Formation energy and phonon-limited resistivity at 300 K of crystals of space group P-6m2

For 10 crystals of space group P-6m2, the formation energy and phonon-limited resistivity at 300 K were calculated with r2SCAN. The calculations were run in the unnamed code, and the results are collected in the table below.

```
crystal     formation energy (eV/atom)  resistivity from phonons at 300 K (μΩ cm)
Nb4AlSiN2                       -0.779                                      86.00
Zr5C2N3                         -1.066                                      61.17
TiNi6Si4                        -0.592                                      52.25
Sr2NiCuSb2                      -0.777                                      25.55
Sr2NiCuAs2                      -0.913                                      24.91
TiNbAlC                         -0.756                                      23.01
Sr2NiCuP2                       -0.955                                      22.20
TaNb5N6                         -1.303                                      21.39
W3Mo2C5                         -0.225                                      11.11
V3MoN4                          -1.147                                      10.66
```

In this table, the formation energy and the phonon-limited resistivity at 300 K show no clear relation. The series Sr2NiCuP2 22.20 μΩ cm, Sr2NiCuAs2 24.91 μΩ cm, Sr2NiCuSb2 25.55 μΩ cm shows the phonon-limited resistivity at 300 K increasing steadily as one element moves down its group.